# Crystals of three elements compared by Young's modulus, mean nearest-neighbour distance, bulk modulus and Poisson's ratio

Below are the Young's modulus, mean nearest-neighbour distance, bulk modulus and Poisson's ratio of 18 crystals of three elements. All values come from MACE-MPA-0 calculations run in MACE.

```
crystal,structure,Young's modulus (GPa),mean nearest-neighbour distance (Å),bulk modulus (GPa),Poisson's ratio
TiNbAl4,Amm2,198.7,2.723,140,0.2629
Ag12Sn3Sb,Pmm2,50.5,2.990,65,0.3713
Lu4S3O3,Pm,77.3,2.293,60,0.2834
Lu2Si2O7,Fd-3m,305.0,1.889,224,0.2731
Sr4TeS3,Pm-3m,70.3,3.127,43,0.2282
GdGaO3,R3c,153.6,2.033,121,0.2884
Nb2CoCu,P4/mmm,130.0,2.694,160,0.3644
Mg2Zn3O5,R3m,118.8,1.997,125,0.3394
AlCuW,Imma,246.3,2.533,216,0.3101
Al2NiCu,Heusler,137.4,2.529,148,0.3457
TaNb3P4,C2,293.2,2.513,207,0.2645
Zr3Hf2N5,C2/m,335.2,2.260,260,0.2855
Mg6Te5Se,P3m1,34.3,2.758,39,0.3519
RbGaTe2,P6_3/mmc,35.3,3.077,27,0.2849
In7As6P,R3m,57.1,2.658,55,0.3265
GdTiO3,cubic perovskite,193.0,2.121,210,0.3469
Pb4TeS3,Pm-3m,57.5,3.093,45,0.2865
In3Pd8Sn,P-6m2,68.1,2.713,120,0.4053
```

For the mean nearest-neighbour distance, the range runs from 1.889 Å for Lu2Si2O7 up to 3.127 Å for Sr4TeS3. On the whole, the bulk modulus goes down as the mean nearest-neighbour distance goes up: where the mean nearest-neighbour distance is larger, the bulk modulus is mostly lower. One exception is AlCuW compared with GdGaO3: AlCuW has the larger mean nearest-neighbour distance of the two (2.533 Å against 2.033 Å), yet its bulk modulus is higher (216 GPa against 121 GPa). For Nb2CoCu the mean nearest-neighbour distance is 2.694 Å and for In7As6P it is 2.658 Å, which is nearly the same. The bulk moduli differ clearly, though, at 160 GPa and 55 GPa.